Birefringence, maximum zone-centre phonon frequency without LO shift, Grüneisen parameter and Poisson's ratio of crystals that contain titanium

The table lists birefringence, maximum zone-centre phonon frequency without LO shift, Grüneisen parameter and Poisson's ratio for 6 crystals that contain titanium, all calculated with PBEsol in VASP 6.6.1.

```
crystal,structure,"birefringence, extraordinary less ordinary index","max. phonon at Γ, no LO shift (cm⁻¹)",Grüneisen parameter at 300 K,Poisson's ratio
TiPtSn,half-Heusler,0.0000,217.37,1.647,0.32
BaTiO3,R3m,-0.1009,518.64,0.944,0.30
TiCoSb,half-Heusler,0.0000,264.00,1.574,0.28
Mg2TiSiO6,R3,-0.1923,719.14,1.333,0.27
PbTiO3,P4mm,-0.1104,653.35,0.013,0.26
TiNiSi,half-Heusler,0.0000,343.82,1.428,0.25
```

On the whole, the crystals with a larger Grüneisen parameter are those with a lower maximum zone-centre phonon frequency without LO shift, with some exceptions. Against the trend, the maximum zone-centre phonon frequency without LO shift of Mg2TiSiO6 (719.14 cm⁻¹) is higher than that of BaTiO3 (518.64 cm⁻¹), even though the Grüneisen parameter of Mg2TiSiO6 is larger, 1.333 against 0.944. Of the crystals in the table, TiPtSn has the largest Grüneisen parameter, 1.647, and PbTiO3 the smallest Grüneisen parameter, 0.013. Taking the 3 crystals that contain oxygen as one group, their mean Grüneisen parameter is 0.763, against 1.550 for the rest.